## Mean nearest-neighbour distance and density of crystals of space group Cm

The table lists mean nearest-neighbour distance and density for 18 crystals of space group Cm, calculated with r2SCAN in VASP 6.6.1. The mean atomic mass is not a calculated result but follows from the formula.

```
crystal      mean atomic mass (u)  mean nearest-neighbour distance (Å)  density (g/cm³)
KPTeH2O3                       31                                1.555             3.12
TiGeN2O                        33                                1.802             3.85
Y3Sc2BN6                       38                                2.015             4.79
Zr2HfNbO8                      48                                2.052             5.77
AlIn2AsN2                      60                                2.096             5.68
Nb2VN3                         46                                2.132             7.72
Ni7PtSi8                       52                                2.282             6.99
Cu2HgGeSeS3                    72                                2.320             5.77
Si18GeSn                       35                                2.362             2.77
Al4AsP3                        34                                2.377             2.72
Si3Ge2Sn                       58                                2.424             4.16
Si2Sn                          58                                2.431             3.92
Cd2GeSnAsP3                    73                                2.440             4.92
Ga4SbAs3                       78                                2.478             5.36
Nb3AsP2                        69                                2.547             6.98
TaNbMo2As8                     89                                2.578             8.39
Ge2TeSe                        88                                2.666             5.65
AlCdAgTe3                     105                                2.676             5.41
```

- The mean nearest-neighbour distance is largest for AlCdAgTe3, at 2.676 Å, and smallest for KPTeH2O3, at 1.555 Å.
- Where the mean atomic mass is higher, the mean nearest-neighbour distance is mostly larger as well.
- AlIn2AsN2 departs from this. Its mean atomic mass is higher than that of Al4AsP3 (60 u against 34 u), yet its mean nearest-neighbour distance is smaller (2.096 Å against 2.377 Å).